# Computed formation energy, volume per atom and density of states near the Fermi level of crystals of space group Amm2

Here are the calculated formation energy, volume per atom and density of states near the Fermi level for 13 crystals of space group Amm2, obtained with PBEsol in VASP 6.6.1. The mean atomic mass is not an output of the calculations but is fixed by the formula.

| crystal | formation energy (eV/atom) | volume per atom (Å³) | mean atomic mass (u) | DOS within 0.2 eV of the Fermi level (states/eV per atom) |
|---|---|---|---|---|
| Ta2CoCu | 0.011 | 14.28 | 121.1 | 0.96 |
| Cr2TeSe | -0.075 | 19.31 | 77.6 | 0.68 |
| TiNiSi4 | -0.306 | 13.07 | 36.5 | 0.56 |
| Pd2Ir3RuSi3 | -0.484 | 13.93 | 108.3 | 0.74 |
| Zr3CoPd2Ge3 | -0.865 | 16.20 | 84.8 | 0.70 |
| HfTiGe2 | -0.530 | 16.89 | 92.9 | 0.45 |
| Zr2HfVN2 | -1.261 | 14.16 | 73.3 | 0.53 |
| Ca2Mg2ScHfGe4 | -0.588 | 20.56 | 64.3 | 0.37 |
| KB3C5 | 0.164 | 14.09 | 14.6 | 0.18 |
| Al4Ag3 | -0.012 | 16.65 | 61.6 | 0.30 |
| TiIrSi4 | -0.383 | 13.60 | 58.7 | 0.50 |
| HfSi3Ge2C2 | 0.181 | 16.14 | 54.0 | 0.22 |
| TaNb2P3 | -1.067 | 15.54 | 76.6 | 0.20 |

As a tendency, a higher mean atomic mass goes with a higher density of states near the Fermi level. TaNb2P3 and TiNiSi4 go against this. The mean atomic mass of TaNb2P3 is higher (76.6 u against 36.5 u), but its density of states near the Fermi level is lower (0.20 states/eV per atom against 0.56 states/eV per atom). The density of states near the Fermi level is highest for Ta2CoCu (0.96 states/eV per atom) and lowest for KB3C5 (0.18 states/eV per atom).